### Data: surface energy, electron affinity and ionisation energy of films with (100) faces

12 films with (100) faces, surface energy, electron affinity and ionisation energy. All values calculated with r2SCAN in VASP 6.6.1.

| crystal | crystal structure | film | surface energy (J/m²) | electron affinity (eV) | ionisation energy (eV) |
|---|---|---|---|---|---|
| KNa2AsO4(100) | I-42m | 8.6 Å | 0.6 | 2.689 | 6.6 |
| NaCuSe(100) | P4/nmm | 6.0 Å | 0.5 | 2.904 | 3.6 |
| GaAlN2(100) | P-4m2 | 14.1 Å | 2.3 | 3.288 | 5.8 |
| BPS4(100) | I-4 | 13.2 Å | 0.6 | 3.370 | 5.8 |
| Si2GeSnC2(100) | I-4m2 | 3.5 Å | 0.9 | 3.599 | 4.1 |
| KAgSb2S4(100) | C2 | 17.1 Å | 0.1 | 3.621 | 5.1 |
| Al4GaP5(100) | Imm2 | 3.9 Å | 0.8 | 3.631 | 6.2 |
| MnSeO3(100) | Pnma | 6.0 Å | 0.5 | 3.720 | 5.8 |
| Cd5Te4Se(100) | I-4m2 | 6.8 Å | 0.3 | 3.826 | 5.5 |
| GaIn2SbAs2(100) | Imm2 | 8.6 Å | 0.5 | 3.827 | 5.1 |
| Hg5TeSe4(100) | I-4m2 | 4.4 Å | 0.1 | 4.160 | 5.4 |
| Al2GaInN4(100) | I-4 | 11.3 Å | 2.9 | 4.420 | 5.0 |

The data show no clear dependence of electron affinity on surface energy. Mean surface energy: 2.0 J/m² for the 3 crystals that contain aluminium, 0.5 J/m² for the rest.